**Maximum zone-centre phonon frequency without LO shift, formation energy and bulk modulus for a set of crystals that contain copper**

We calculated the maximum zone-centre phonon frequency without LO shift, formation energy and bulk modulus of 7 crystals that contain copper with MACE-MPA-0 in MACE and give the results in the table. Unlike the other columns, the mean atomic mass comes from the formula, not from the calculations.

```
crystal,"max. phonon at Γ, no LO shift (cm⁻¹)",formation energy (eV/atom),mean atomic mass (u),bulk modulus (GPa)
CoCuPt2 (P2/m),227,-0.0415,128.16,212
Co2NiCu (Imm2),272,0.0949,60.03,180
Nb3Co2Cu (P4/mmm),196,-0.0254,76.69,163
BeCuO2 (I-42d),647,-1.6549,26.14,150
Al3CoCu3 (R3m),290,-0.1413,47.22,114
Al8Cu2AgPt (C222),303,-0.2496,53.82,114
In3CuAu2Sn6 (Cm),151,-0.0101,126.18,46
```

As a tendency, the crystals with the higher maximum zone-centre phonon frequencies without LO shift are those with the lower mean atomic masses, with some exceptions. CoCuPt2 and Nb3Co2Cu go the other way. Although the maximum zone-centre phonon frequency without LO shift of CoCuPt2 is higher (227 cm⁻¹ versus 196 cm⁻¹), its mean atomic mass of 128.16 u is higher than the 76.69 u found for Nb3Co2Cu. The maximum zone-centre phonon frequency without LO shift is highest for BeCuO2 (647 cm⁻¹) and lowest for In3CuAu2Sn6 (151 cm⁻¹).